The following table gives calculated values of density, volume per atom and isotopically pure lattice thermal conductivity at 300 K for 7 crystals of three elements. All calculations used r2SCAN and were run in the unnamed plane-wave code.

| crystal | density (g/cm³) | volume per atom (Å³) | lattice thermal conductivity at 300 K, single isotopes (W/(m K)) |
|---|---|---|---|
| Ga7InSb8 (F-43m) | 5.53 | 29.60 | 21.4 |
| Zn3CdO4 (P-4m2) | 6.05 | 12.79 | 16.6 |
| In3Sb2P (Imm2) | 5.40 | 31.75 | 12.3 |
| LuTaO4 (C2/c) | 9.82 | 11.83 | 5.6 |
| Sr6SnO8 (Fm-3m) | 4.93 | 17.35 | 5.6 |
| TiGeO4 (I4_1/a) | 5.39 | 9.46 | 5.5 |
| MgHg2S3 (Imm2) | 5.82 | 24.82 | 1.3 |

The density ranges from 4.93 g/cm³ for Sr6SnO8 to 9.82 g/cm³ for LuTaO4. The isotopically pure lattice thermal conductivity at 300 K and the density show no clear relation in this table.